# Calculated band gap, density and mean nearest-neighbour distance of crystals that contain zinc

The 9 crystals that contain zinc in the table below were treated with r2SCAN in the unnamed code, and their calculated band gap, density and mean nearest-neighbour distance are listed. The mean atomic mass given in the table is derived from the composition alone and is not a result of the calculations.

| crystal | structure | band gap (eV) | density (g/cm³) | mean atomic mass (u) | mean nearest-neighbour distance (Å) |
|---|---|---|---|---|---|
| TiZnCu2Se2S2 | Aem2 | 0.00 | 4.7 | 57.80 | 2.299 |
| ZnSiSbAs | I2_12_12_1 | 0.70 | 4.9 | 72.54 | 2.466 |
| ZnCr2S4 | spinel | 0.93 | 4.0 | 42.52 | 2.353 |
| NaScZn4N4 | P2/m | 1.23 | 5.6 | 38.55 | 2.068 |
| MgZn4Te5 | R3m | 1.83 | 5.2 | 92.38 | 2.659 |
| ZnSe | R3m | 1.90 | 5.3 | 72.18 | 2.453 |
| MgZn3O4 | P4/mmm | 1.97 | 6.1 | 35.56 | 2.119 |
| ScZnInO4 | R3m | 2.32 | 5.4 | 41.31 | 2.029 |
| ZnMoO4 | P2/c | 2.53 | 5.7 | 37.55 | 1.850 |

Values of the band gap range from 0.00 eV for TiZnCu2Se2S2 to 2.53 eV for ZnMoO4. Broadly speaking, the density follows the band gap: where one is larger, the other is usually higher. The comparison of ZnSe with NaScZn4N4 runs counter to this trend. Although ZnSe has the larger band gap of the two (1.90 eV against 1.23 eV), its density is lower (5.3 g/cm³ against 5.6 g/cm³).